# Ionisation energy and minimum direct gap of films with (010) faces that contain tin

This file holds ionisation energy and minimum direct gap for 7 films with (010) faces that contain tin. The values come from LAK calculations run in VASP. The structures used here come from an earlier relaxation with PBEsol.

| crystal | crystal structure | film | ionisation energy (eV) | minimum direct gap (eV) |
|---|---|---|---|---|
| SnSiO4(010) | Pc | 16.0 Å | 8.74 | 3.5 |
| HfSnO4(010) | Cmmm | 13.6 Å | 7.72 | 2.6 |
| Si5Sn(010) | Imm2 | 17.8 Å, H-capped | 4.50 | 1.0 |
| GeSnTe2(010) | Cm | 8.6 Å | 4.43 | 0.7 |
| SnPb4Se5(010) | R-3m | 4.3 Å | 4.68 | 1.6 |
| Mg2SnO4(010) | Pbam | 14.7 Å | 7.17 | 4.0 |
| GeSnO4(010) | Cmmm | 9.8 Å | 7.50 | 1.6 |

The minimum direct gap is largest for Mg2SnO4(010) and smallest for GeSnTe2(010). The values are 4.0 eV and 0.7 eV. The table shows a trend. Where the ionisation energy is higher, the minimum direct gap is mostly larger.

The trend does not hold for HfSnO4(010) and Mg2SnO4(010). Ionisation energy: 7.72 eV for HfSnO4(010), 7.17 eV for Mg2SnO4(010). Minimum direct gap: 2.6 eV for HfSnO4(010), 4.0 eV for Mg2SnO4(010). So HfSnO4(010) has the higher ionisation energy, but its minimum direct gap is smaller. The 4 crystals that contain oxygen have a mean minimum direct gap of 2.9 eV. The others have a mean of 1.1 eV.